Each row of the table is one of 7 crystals of space group Pmmn that contain tin. The columns hold lattice parameter c, density and formation energy. These were obtained from calculations with PBE in SIESTA.

| crystal | c (Å) | density (g/cm³) | formation energy (eV/atom) |
|---|---|---|---|
| Cu2SnBi | 6.05 | 8.69 | 0.22 |
| Cu3Sn | 4.85 | 8.83 | 0.02 |
| NiCu2Sn | 4.88 | 9.00 | -0.02 |
| CoCu2Sn | 4.92 | 9.10 | 0.14 |
| Ag3Sn | 5.27 | 9.37 | -0.02 |
| NiAg2Sn | 5.29 | 9.54 | 0.10 |
| NiPd2Sn | 4.79 | 10.48 | -0.31 |

The lattice parameter c and the formation energy mostly rise together. Where the lattice parameter c is larger, the formation energy is usually higher too. The tendency does not hold for every pair. For Ag3Sn, the lattice parameter c is larger than for Cu3Sn (5.27 Å and 4.85 Å), but the formation energy is lower (-0.02 eV/atom and 0.02 eV/atom). Of all crystals in the table, Cu2SnBi has the largest lattice parameter c, with 6.05 Å. NiPd2Sn has the smallest, with 4.79 Å.